All entries in the table below, the formation energy and longitudinal speed of sound of 7 crystals of three elements, are results of calculations with PET-OMat-S performed in UPET.

| crystal | formation energy (eV/atom) | longitudinal speed of sound (km/s) |
|---|---|---|
| Co2AgRh (P3m1) | 0.19 | 4.9 |
| AgAuPt (C2/c) | 0.00 | 3.4 |
| YNiIr (Imma) | -0.67 | 4.6 |
| BaSnS2 (R-3m) | -1.20 | 4.1 |
| Al3NiCu (P3m1) | -0.43 | 6.9 |
| Sn3TeSe2 (P-3m1) | -0.39 | 3.5 |
| In6FeOs (Pmn2_1) | 0.03 | 4.0 |

In this set, no crystal exceeds Co2AgRh in formation energy (0.19 eV/atom), and none falls below BaSnS2 (-1.20 eV/atom). Knowing the formation energy of a crystal here tells us little about its longitudinal speed of sound, since the two do not appear to be related in any clear way.